### Band gap, density and volume per atom across crystals of space group P3m1

We ran PBEsol calculations in SIESTA on 10 crystals of space group P3m1, and what you see in the table are the resulting band gap, density and volume per atom. Keep in mind that the mean atomic mass comes from the formula, not from the calculations.

| crystal | mean atomic mass (u) | band gap (eV) | density (g/cm³) | volume per atom (Å³) |
|---|---|---|---|---|
| ZnS | 49 | 2.4 | 4.231 | 19.1 |
| HfSi3C4 | 39 | 1.1 | 5.513 | 11.7 |
| ScGaAsP | 55 | 1.0 | 3.744 | 24.5 |
| Al3Sb2As | 67 | 0.3 | 4.028 | 27.4 |
| Al3SbP2 | 44 | 0.2 | 3.119 | 23.5 |
| MgZnCd2O4 | 47 | 0.2 | 5.564 | 14.1 |
| NbVCN | 42 | 0.0 | 7.240 | 9.7 |
| InAgSO | 68 | 0.0 | 5.777 | 19.5 |
| HfTiVN3 | 53 | 0.0 | 9.003 | 9.8 |
| NbCrCN | 43 | 0.0 | 7.445 | 9.5 |

The 3 crystals that contain nitrogen have a mean band gap of 0.0 eV, and the rest have one of 0.7 eV. A crystal with a higher density here usually has a smaller band gap, though it isn't a strict rule. Not every crystal fits, though. HfSi3C4 has a density of 5.513 g/cm³ against 3.119 g/cm³ for Al3SbP2, but its band gap, at 1.1 eV, is larger than the 0.2 eV of Al3SbP2.